### On the elastic constant C44, elastic constant C12 and shear modulus of crystals that contain zinc

For 9 crystals that contain zinc, the elastic constant C44, elastic constant C12 and shear modulus were calculated with PET-MAD-S 1.6, using UPET. The results are collected in the following table.

```
crystal,C44 (GPa),C12 (GPa),shear modulus (GPa)
Zn4HgS5 (I-4m2),37,35.0,28.0
MgZnSeS (P3m1),20,46.5,24.2
MgZn4Te3Se2 (I-4m2),32,22.0,23.8
ZnSnSe2 (R-3m),25,52.1,22.9
Zn5HgTe4Se2 (P3m1),19,33.3,22.5
CdZnS2 (R3m),19,46.5,21.8
MgZnSe2 (P-6m2),28,62.4,20.3
ZnPb2Te3 (I4/mmm),6,28.5,16.0
Zn2PbP2 (P-4m2),1,73.2,5.2
```

Where the shear modulus was higher, the elastic constant C44 was mostly higher too. One exception was MgZnSeS: its shear modulus was higher than that of MgZnSe2 (24.2 GPa against 20.3 GPa), yet its elastic constant C44, 20 GPa, was lower than the 28 GPa of MgZnSe2. For the 3 crystals that contain sulfur, the mean shear modulus was 24.7 GPa. For the rest of the table it was 18.4 GPa.